**Results for crystals of the Cu3Au type: transverse speed of sound, density of states near the Fermi level and elastic constant C44**

Below are 13 crystals of the Cu3Au type. Their transverse speed of sound, density of states near the Fermi level and elastic constant C44 come from PBEsol calculations run in Quantum ESPRESSO.

| crystal | transverse speed of sound (km/s) | DOS within 0.2 eV of the Fermi level (states/eV per atom) | C44 (GPa) |
|---|---|---|---|
| FeCo3 | 3.4 | 1.03 | 155 |
| NiMo3 | 2.9 | 0.81 | 148 |
| ZrCo3 | 3.0 | 1.20 | 107 |
| TiAl3 | 4.6 | 0.58 | 83 |
| Cd3Mo | 2.3 | 0.57 | 77 |
| HgPd3 | 1.7 | 0.99 | 65 |
| CuAg3 | 1.9 | 0.27 | 60 |
| Cd3Pd | 1.7 | 0.30 | 48 |
| InAg3 | 1.6 | 0.29 | 46 |
| Ag3As | 1.8 | 0.30 | 38 |
| Ag3Sn | 1.6 | 0.31 | 35 |
| GaAu3 | 0.9 | 0.37 | 15 |
| MgCd3 | 1.3 | 0.37 | 9 |

On the whole, the density of states near the Fermi level rises with the elastic constant C44: where the elastic constant C44 is higher, the density of states near the Fermi level tends to be higher too. One case against the tendency: CuAg3 has an elastic constant C44 of 60 GPa and MgCd3 one of 9 GPa, but the density of states near the Fermi level of CuAg3 (0.27 states/eV per atom) is lower than that of MgCd3 (0.37 states/eV per atom).